For this screening we calculated the volume per atom, formation energy and density of 8 crystals of space group R-3m using PBE as implemented in VASP, and the results are collected in the table. Mean atomic masses are included for reference. They come from the formulas, not from the calculations.

| crystal | volume per atom (Å³) | mean atomic mass (u) | formation energy (eV/atom) | density (g/cm³) |
|---|---|---|---|---|
| Si4Ge | 21.002 | 37.0 | 0.01 | 2.925 |
| SiGe | 21.934 | 50.4 | 0.02 | 3.812 |
| Zr3HfS8 | 20.361 | 59.1 | -1.26 | 4.816 |
| Ge3Sn3As8 | 25.505 | 83.8 | 0.19 | 5.457 |
| CoPt3Si8 | 15.417 | 72.4 | -0.45 | 7.799 |
| Cu2AgPt | 14.486 | 107.5 | -0.03 | 12.324 |
| TaCo3 | 11.974 | 89.4 | -0.24 | 12.403 |
| Ta8C5 | 13.235 | 116.0 | -0.60 | 14.550 |

The volume per atom spans from 11.974 Å³ for TaCo3 up to 25.505 Å³ for Ge3Sn3As8. Sorting the table by density shows that the volume per atom mostly goes the other way, so a higher density tends to go with a smaller volume per atom. An exception to this trend shows up with Ge3Sn3As8 and Si4Ge. Although Ge3Sn3As8 has the higher density of the two (5.457 g/cm³ against 2.925 g/cm³), its volume per atom is larger, at 25.505 Å³ against 21.002 Å³. The mean atomic mass of Ge3Sn3As8 is 83.8 u, compared with 37.0 u for Si4Ge. That heavier average is why Ge3Sn3As8 ends up denser, despite its larger volume per atom. Splitting the table helps here: crystals that contain germanium (3 of them) average 22.814 Å³ in volume per atom, the remaining ones 15.095 Å³.